### Table of volume per atom and minimum direct gap for crystals of space group P-3m1

For 9 crystals of space group P-3m1 we calculated volume per atom and minimum direct gap with r2SCAN+D3(BJ), using GPAW, and collected the results in the table.

\begin{tabular}{lrr}
\hline
crystal & volume per atom (Å³) & minimum direct gap (eV) \\
\hline
SiSn3Se4S4 & 23.26 & 1.044 \\
GeSn3Se8 & 25.33 & 0.710 \\
CaAl2C2 & 12.84 & 2.274 \\
GeSnSe4 & 24.46 & 0.683 \\
ZrSn3Se4S4 & 24.44 & 1.369 \\
TiP2O6F2 & 12.41 & 2.791 \\
HfSnSe2S2 & 23.95 & 1.409 \\
BaLi2S2 & 22.51 & 3.401 \\
ZnH2O2 & 7.90 & 3.449 \\
\hline
\end{tabular}

- The volume per atom and the minimum direct gap tend to move in opposite directions: a larger volume per atom usually comes with a smaller minimum direct gap.
- The tendency does not hold for GeSn3Se8 and GeSnSe4. The volume per atom of GeSn3Se8 is larger, at 25.33 Å³ against 24.46 Å³, but its minimum direct gap is larger: 0.710 eV against 0.683 eV.
- For the volume per atom, the two ends of the table are ZnH2O2 at 7.90 Å³ and GeSn3Se8 at 25.33 Å³.